PW91 calculations with GPAW 26.7.0 were performed for 8 crystals of the Cu3Au type, and the resulting volume per atom and Poisson's ratio are given in the table.

```
crystal,volume per atom (Å³),Poisson's ratio
PtMo3,15.59,0.307
ScAl3,17.33,0.192
LiAl3,16.44,0.238
NiMo3,14.49,0.352
YPb3,29.11,0.413
YPt3,17.52,0.317
LuAl3,18.43,0.192
Al3Rh,14.63,0.360
```

When the crystals are divided according to whether they contain aluminium, mean Poisson's ratios of 0.245 (for the 4 that do) and 0.347 (for the others) are obtained. Within this table, the volume per atom shows no systematic dependence on the Poisson's ratio.